## Table of maximum gap near the Fermi level and maximum atomic spin moment for point defects in crystals that contain aluminium

This page collects calculated maximum gap near the Fermi level and maximum atomic spin moment for 13 point defects in crystals that contain aluminium. The calculations were carried out in VASP 6.6.1 at the PBE0 level. The crystal structures had been relaxed with PBEsol before these calculations.

```json
[
  {"crystal": "Al3GaSbAs2P", "crystal structure": "Pm", "defect": "Al vacancy (next to 3 As and 1 Sb), cell of 31 atoms", "max. gap near the Fermi level (eV)": 0.334, "max. spin moment of an atom (μB)": 0.11},
  {"crystal": "Al4GaP5", "crystal structure": "Cm", "defect": "P vacancy (site 2 of 5), cell of 29 atoms", "max. gap near the Fermi level (eV)": 1.242, "max. spin moment of an atom (μB)": 0.17},
  {"crystal": "LaAlO3", "crystal structure": "R-3c", "defect": "Ta-doped, cell of 40 atoms", "max. gap near the Fermi level (eV)": 3.782, "max. spin moment of an atom (μB)": 1.40},
  {"crystal": "Al5As4P", "crystal structure": "I-4m2", "defect": "Pb-doped, cell of 50 atoms", "max. gap near the Fermi level (eV)": 1.455, "max. spin moment of an atom (μB)": 0.11},
  {"crystal": "AlInSbP", "crystal structure": "P3m1", "defect": "Al-on-P antisite, cell of 36 atoms", "max. gap near the Fermi level (eV)": 0.725, "max. spin moment of an atom (μB)": 0.11},
  {"crystal": "Al5As2P3", "crystal structure": "R3m", "defect": "As vacancy (site 2 of 2), cell of 29 atoms", "max. gap near the Fermi level (eV)": 0.742, "max. spin moment of an atom (μB)": 0.09},
  {"crystal": "Zn2Al3GaO8", "crystal structure": "Cm", "defect": "Zn vacancy (site 1 of 2), cell of 27 atoms", "max. gap near the Fermi level (eV)": 2.876, "max. spin moment of an atom (μB)": 0.55},
  {"crystal": "ScAl3O6", "crystal structure": "R3", "defect": "Ge-doped, cell of 40 atoms", "max. gap near the Fermi level (eV)": 3.516, "max. spin moment of an atom (μB)": 0.35},
  {"crystal": "LiAlS2", "crystal structure": "R3m", "defect": "Pb-doped, cell of 28 atoms", "max. gap near the Fermi level (eV)": 1.788, "max. spin moment of an atom (μB)": 0.29},
  {"crystal": "AlN", "crystal structure": "rock salt", "defect": "C-doped, cell of 32 atoms", "max. gap near the Fermi level (eV)": 5.111, "max. spin moment of an atom (μB)": 0.20},
  {"crystal": "AlGa2As3", "crystal structure": "P3m1", "defect": "As interstitial, cell of 25 atoms", "max. gap near the Fermi level (eV)": 1.282, "max. spin moment of an atom (μB)": 0.32},
  {"crystal": "MgAl2C2", "crystal structure": "P-3m1", "defect": "Sn-doped, cell of 30 atoms", "max. gap near the Fermi level (eV)": 2.192, "max. spin moment of an atom (μB)": 0.11},
  {"crystal": "Al5GaN6", "crystal structure": "P31m", "defect": "16.7% C", "max. gap near the Fermi level (eV)": 4.027, "max. spin moment of an atom (μB)": 0.32}
]
```

Crystals with a larger maximum gap near the Fermi level tend to have a larger maximum atomic spin moment as well. An exception is found for C-doped AlN and the Zn vacancy in Zn2Al3GaO8: the maximum gap near the Fermi level of C-doped AlN is larger (5.111 eV against 2.876 eV), yet its maximum atomic spin moment is smaller (0.20 μB against 0.55 μB). For Sn-doped MgAl2C2 and the As interstitial in AlGa2As3, too, the tendency does not hold. The maximum gap near the Fermi level of Sn-doped MgAl2C2 is larger (2.192 eV against 1.282 eV), but a maximum atomic spin moment of 0.11 μB is calculated for Sn-doped MgAl2C2, which is smaller than the 0.32 μB obtained for the As interstitial in AlGa2As3. Among the listed crystals, 5 contain phosphorus. Their mean maximum gap near the Fermi level is 0.900 eV, against 3.072 eV for the others.